Each row is one of 6 crystals of space group I-42m that contain selenium, with its calculated elastic constant C44, lattice parameter a and elastic constant C33. The method was r2SCAN, and the program was GPAW 26.7.0.

```
crystal     C44 (GPa)  a (Å)  C33 (GPa)
Mg2AlAgSe4       24.7   6.00       64.0
NbCu3Se4         18.4   5.61       87.4
InCd2AgSe4       20.4   6.14       62.0
NaMg2AlSe4       24.3   6.26       41.2
Mg2AlCuSe4       28.9   5.77       79.7
GaAgHg2Se4       21.3   6.10       62.6
```

At the top for lattice parameter a stands NaMg2AlSe4, with 6.26 Å. At the bottom stands NbCu3Se4, with 5.61 Å. Sorted by elastic constant C33, the crystals fall in exactly the reverse of their order by lattice parameter a.